### Crystals of space group Pmm2 compared by density and mean nearest-neighbour distance

Below are the density and mean nearest-neighbour distance of 13 crystals of space group Pmm2. They come from r2SCAN calculations in VASP 6.6.1. The column for mean atomic mass is derived from the formula rather than calculated.

| crystal | density (g/cm³) | mean atomic mass (u) | mean nearest-neighbour distance (Å) |
|---|---|---|---|
| SnPbTe2 | 7.077 | 145 | 3.108 |
| W2SiGe | 12.720 | 117 | 2.523 |
| Zn3HgTe2Se2 | 6.185 | 101 | 2.554 |
| Sc2TaNbAg4 | 9.022 | 99 | 2.904 |
| HfTaW2N4 | 15.202 | 98 | 2.199 |
| NbGeSnC | 6.251 | 74 | 2.254 |
| ZrTiTa2N4 | 10.769 | 70 | 2.184 |
| AlInAsP | 4.258 | 62 | 2.455 |
| TaNb7N8 | 9.188 | 59 | 2.206 |
| TaSiC2 | 8.354 | 58 | 1.822 |
| In4B4As3P5 | 4.887 | 55 | 2.211 |
| CaZr2PbO6 | 6.061 | 53 | 2.114 |
| Si7Ge | 2.739 | 34 | 2.358 |

Mean nearest-neighbour distance and mean atomic mass mostly rise together. A larger mean nearest-neighbour distance usually comes with a higher mean atomic mass. Si7Ge and ZrTiTa2N4 go against this trend. The mean nearest-neighbour distance of Si7Ge is larger (2.358 Å against 2.184 Å). Yet its mean atomic mass is lower: 34 u against 70 u. AlInAsP and HfTaW2N4 also break the trend. AlInAsP has the larger mean nearest-neighbour distance (2.455 Å vs. 2.199 Å), yet its mean atomic mass is lower than that of HfTaW2N4 (62 u vs. 98 u). SnPbTe2 has the largest mean nearest-neighbour distance, 3.108 Å. TaSiC2 has the smallest mean nearest-neighbour distance, 1.822 Å.